The table below lists the minimum direct gap and effective electron mass of 8 crystals that contain mercury. All values were calculated with LDA in GPAW. The geometries used here come from an earlier relaxation with r2SCAN.

<table>
<tr><th>crystal</th><th>minimum direct gap (eV)</th><th>electron mass (mₑ)</th></tr>
<tr><td>Zn3HgSe2S2 (Pmm2)</td><td>0.5</td><td>0.068</td></tr>
<tr><td>Mg2BeCd2HgSe6 (Pm)</td><td>0.9</td><td>0.107</td></tr>
<tr><td>AlInHgTe2S2 (C2)</td><td>0.7</td><td>0.132</td></tr>
<tr><td>Mg5Hg3SeS7 (P3m1)</td><td>0.6</td><td>0.132</td></tr>
<tr><td>ZnBe5Cd3Hg3S12 (P31m)</td><td>0.7</td><td>0.136</td></tr>
<tr><td>Mg3HgSe2S2 (Pmm2)</td><td>1.3</td><td>0.172</td></tr>
<tr><td>Be3HgSe2S2 (Pmm2)</td><td>1.4</td><td>0.236</td></tr>
<tr><td>HgPb3Se2S2 (Cm)</td><td>1.1</td><td>0.283</td></tr>
</table>

In general, the effective electron mass rises with the minimum direct gap, though not in every case. The tendency does not hold for Mg2BeCd2HgSe6 and AlInHgTe2S2: Mg2BeCd2HgSe6 has the larger minimum direct gap, 0.9 eV against 0.7 eV, but a smaller effective electron mass, 0.107 mₑ against 0.132 mₑ.